Here 8 films that contain germanium are compared by their band gap and electron affinity, each value calculated with HISS as implemented in the unnamed plane-wave code. Structural relaxation was not part of these runs: it had been done before with HSE06.

| crystal | crystal structure | film | band gap (eV) | electron affinity (eV) |
|---|---|---|---|---|
| GeO2(10-11) | P3_121 | 3.4 Å | 3.02 | 5.6 |
| Ag2GeTeS2(010) | Imm2 | 11.9 Å | 1.49 | 4.3 |
| In2GeTe(110) | I-42d | 6.8 Å | 1.00 | 4.1 |
| Ga2GeTe(110) | I-42d | 4.2 Å | 1.89 | 3.7 |
| GeN2(001) | Pa-3 | 9.4 Å | 2.92 | 2.9 |
| Ca2Ge3O8(110) | C2/m | 15.4 Å | 5.83 | 2.7 |
| SrGeF6(110) | Fm-3m | 8.9 Å | 7.86 | 2.4 |
| K2Ge2Pb2O7(10-10) | P-3 | 15.0 Å | 4.25 | 1.8 |

As a rule, though not without exceptions, a larger band gap goes with a smaller electron affinity in this table. Compare GeO2(10-11) with In2GeTe(110). With 3.02 eV against 1.00 eV, GeO2(10-11) has the larger band gap, and still its electron affinity is larger: 5.6 eV against 4.1 eV. Of all entries, SrGeF6(110) shows the largest band gap (7.86 eV), while In2GeTe(110) shows the smallest (1.00 eV).